Here I collect 6 crystals that contain bromine and give their minimum direct gap and mean nearest-neighbour distance, each calculated with optB86b-vdW using VASP.

| crystal | minimum direct gap (eV) | mean nearest-neighbour distance (Å) |
|---|---|---|
| CuBr (zinc blende) | 0.5 | 2.452 |
| TiSnBr6 (Fm-3m) | 1.3 | 2.561 |
| TlBr (CsCl type) | 1.8 | 3.430 |
| PbBr2 (Cmce) | 2.5 | 3.038 |
| KBr (CsCl type) | 4.4 | 3.417 |
| CsBr (CsCl type) | 4.5 | 3.696 |

The largest minimum direct gap in the table belongs to CsBr, at 4.5 eV, and the smallest to CuBr, at 0.5 eV. Crystals with a larger minimum direct gap mostly have a larger mean nearest-neighbour distance as well. Compare PbBr2 with TlBr. Although PbBr2 has the larger minimum direct gap, 2.5 eV against 1.8 eV, its mean nearest-neighbour distance of 3.038 Å is smaller than that of TlBr, 3.430 Å.